### Point defects in crystals that contain boron and their computed distance to the site's neighbours and maximum gap near the Fermi level

These are my GFN1-xTB results from tblite 0.8.0 for 11 point defects in crystals that contain boron, listing the distance to the site's neighbours and maximum gap near the Fermi level of each.

```
crystal,crystal structure,defect,mean distance to neighbours (Å),max. gap near the Fermi level (eV)
B3PN2,Cm,"Si-doped, cell of 36 atoms",1.733,0.4
BN,wurtzite,"Zn-doped, cell of 48 atoms",1.826,8.9
B2AsN,P-4m2,25% S,1.921,1.3
B2PN,Cm,"O-doped, cell of 24 atoms",1.954,1.3
B6P5N,Cm,20% S,2.026,1.0
BP,zinc blende,"As-doped, cell of 32 atoms",2.032,2.0
B5As2P3,Imm2,"Ge-doped, cell of 30 atoms",2.060,1.6
BAs,I-4m2,"25% C, −0.8% biaxial strain in the (001) plane",2.065,1.0
GaB5As6,Cm,"Ge-doped, cell of 36 atoms",2.073,0.6
B6AsP5,Cm,"Se-doped, cell of 24 atoms",2.111,1.4
B3AsP2,Pmm2,"Si-doped, cell of 24 atoms",2.217,1.4
```

I get the largest distance to the site's neighbours for Si-doped B3AsP2, 2.217 Å, and the smallest distance to the site's neighbours for Si-doped B3PN2, 1.733 Å. The maximum gap near the Fermi level tells you little about the distance to the site's neighbours in this table. I don't see a consistent pattern. Averaged over the 5 crystals that contain nitrogen, the distance to the site's neighbours is 1.892 Å. For the rest it is 2.093 Å.